# Point defects in crystals that contain oxygen: maximum atomic spin moment and maximum gap near the Fermi level

Here we look at 6 point defects in crystals that contain oxygen. For each one, r2SCAN+D4 calculations in the unnamed plane-wave code gave the maximum atomic spin moment and maximum gap near the Fermi level shown in the table. The crystal structures were relaxed beforehand with another method, PBEsol.

```
crystal    crystal structure                                                                  defect  max. spin moment of an atom (μB)  max. gap near the Fermi level (eV)
GaInO3                    R3                                                                12.5% Zn                               0.1                                 2.3
Zn3CdSO3                  Pm     Ag-doped, +1.5% biaxial strain in the (001) plane, cell of 32 atoms                               0.3                                 0.4
LuGaO3                    Cm                              Lu vacancy (6-fold site), cell of 29 atoms                               0.5                                 2.8
Gd2O3                   Ia-3                                               N-doped, cell of 40 atoms                               6.9                                 2.7
AlGa2InO6                 Cm                              Ga vacancy (6-fold site), cell of 29 atoms                               0.7                                 1.8
MgZnO2                  R-3m  Mg vacancy, −1.5% biaxial strain in the (0001) plane, cell of 27 atoms                               0.2                                 3.5
```

Sorting by maximum atomic spin moment does not sort the crystals by maximum gap near the Fermi level in any clear way, so the two seem unrelated in this table. The largest maximum gap near the Fermi level in the table belongs to the Mg vacancy in MgZnO2 (3.5 eV), the smallest to Ag-doped Zn3CdSO3 (0.4 eV).